**Films that contain phosphorus: calculated band gap and mean nearest-neighbour distance**

Here you find 9 films that contain phosphorus with their band gap and mean nearest-neighbour distance, each calculated with PBEsol in VASP.

```
crystal         crystal structure                    film  band gap (eV)  mean nearest-neighbour distance (Å)
In3Sb2P(010)                 Imm2                  20.1 Å          0.162                               2.6425
Ga3Sb2P(100)                 Imm2                   6.2 Å          0.000                               2.4481
AlGa2AsP2(010)               Imm2                   7.8 Å          1.036                               2.3540
AlP(110)              zinc blende                   3.9 Å          2.206                               2.2925
VNiP(110)            half-Heusler                   7.6 Å          0.000                               2.2729
Mn3AsP2(001)                    –  9 Å, As at the surface          0.000                               2.2706
Mn2CoNiP2(100)             Pmn2_1                   5.1 Å          0.000                               2.2203
CoP(100)                     Pnma                   5.0 Å          0.000                               2.1668
ScInPN(11-20)                 R3m                   5.6 Å          0.976                               2.1547
```

This set of crystals shows no clear link between band gap and mean nearest-neighbour distance. Of all entries, In3Sb2P(010) shows the largest mean nearest-neighbour distance (2.6425 Å) and ScInPN(11-20) the smallest (2.1547 Å).